**Table of minimum direct gap and mean nearest-neighbour distance for sheets that contain tellurium**

The values in the following table are minimum direct gap and mean nearest-neighbour distance for 12 sheets that contain tellurium, all computed with PBE+D3(BJ) in GPAW.

| crystal | form | minimum direct gap (eV) | mean nearest-neighbour distance (Å) |
|---|---|---|---|
| InTeI | single layer | 2.0 | 2.7693 |
| BiTeI | single layer | 2.0 | 3.1159 |
| Al2TeSe | turned 180°, Se over a hollow | 1.8 | 2.5500 |
| Ga6TeSe5 | single layer | 1.8 | 2.4829 |
| GaTe | parallel, Te over a hollow | 1.3 | 2.5644 |
| WMoTe2Se2 | 2 layers | 1.2 | 2.6112 |
| WMoTe4 | single layer | 1.2 | 2.7347 |
| GaInTeSe | parallel, Se over Ga | 1.1 | 2.6429 |
| Bi2TeSe2 | turned 180°, Se over Se | 1.1 | 2.9389 |
| CdPbTe2 | 2 layers | 0.9 | 2.8858 |
| Pt4Te2Se3S3 | single layer | 0.6 | 2.4906 |
| SbAsTeSe2 | turned 180°, Se over Se | 0.5 | 2.7685 |

There is no clear link between minimum direct gap and mean nearest-neighbour distance in this set. BiTeI has the largest mean nearest-neighbour distance here, at 3.1159 Å, and Ga6TeSe5 the smallest, at 2.4829 Å.